This table holds lattice parameter c and volume per atom of 9 crystals with the wurtzite structure, all worked out by calculation in VASP 6.6.1 with rVV10.

\begin{tabular}{lrr}
\hline
crystal & c (Å) & volume per atom (Å³) \\
\hline
InP & 6.940 & 26.74 \\
AlP & 6.405 & 21.02 \\
PtSi & 6.888 & 20.31 \\
ZnS & 6.334 & 20.36 \\
AlN & 5.040 & 10.73 \\
GeSe & 5.968 & 29.83 \\
BN & 4.240 & 6.03 \\
GaP & 6.429 & 21.12 \\
BP & 5.325 & 11.87 \\
\hline
\end{tabular}

The lattice parameter c ranges from 4.240 Å for BN to 6.940 Å for InP. On the whole, the volume per atom is larger where the lattice parameter c is larger. Not every pair follows the tendency. PtSi has a larger lattice parameter c than GeSe (6.888 Å and 5.968 Å), but its volume per atom is smaller (20.31 Å³ and 29.83 Å³). BP 5.325 Å, AlP 6.405 Å, GaP 6.429 Å, InP 6.940 Å: with one element going down the group, the lattice parameter c increases each time.